## Calculated band gap and effective hole mass for crystals that contain gallium

I ran LDA calculations in VASP for 7 crystals that contain gallium, and the table collects the resulting band gap and effective hole mass. Unlike the other columns, the mean atomic mass does not depend on the calculations. It is given by the formula.

\begin{tabular}{lrrr}
\hline
crystal & mean atomic mass (u) & band gap (eV) & hole mass (mₑ) \\
\hline
Lu2AlGaO6 (P-6m2) & 54.3 & 2.8 & 1.17 \\
NbGaO4 (P-4m2) & 37.8 & 2.4 & 1.10 \\
ScAlGaN3 (Imm2) & 30.6 & 1.5 & 0.51 \\
Ga7InP8 (P3m1) & 53.2 & 0.8 & 0.34 \\
Al2GaAs3 (I-4m2) & 58.1 & 1.3 & 0.18 \\
Ga2TeSe (P-3m1) & 86.5 & 0.3 & 0.12 \\
GaInSe2 (P-3m1) & 85.6 & 0.4 & 0.12 \\
\hline
\end{tabular}

At the top end of the band gap column sits Lu2AlGaO6 with 2.8 eV. At the bottom end sits Ga2TeSe with 0.3 eV. In most cases, a crystal whose effective hole mass is larger also has a band gap that is larger. An example that does not fit is Ga7InP8 against Al2GaAs3: 0.34 mₑ against 0.18 mₑ in effective hole mass, but 0.8 eV against 1.3 eV in band gap, so the band gap of Ga7InP8 is smaller. If you take only the 3 crystals that contain aluminium, their mean band gap is 1.9 eV. For the others it is 1.0 eV. Keep in mind that LDA usually gives band gaps smaller than measured values.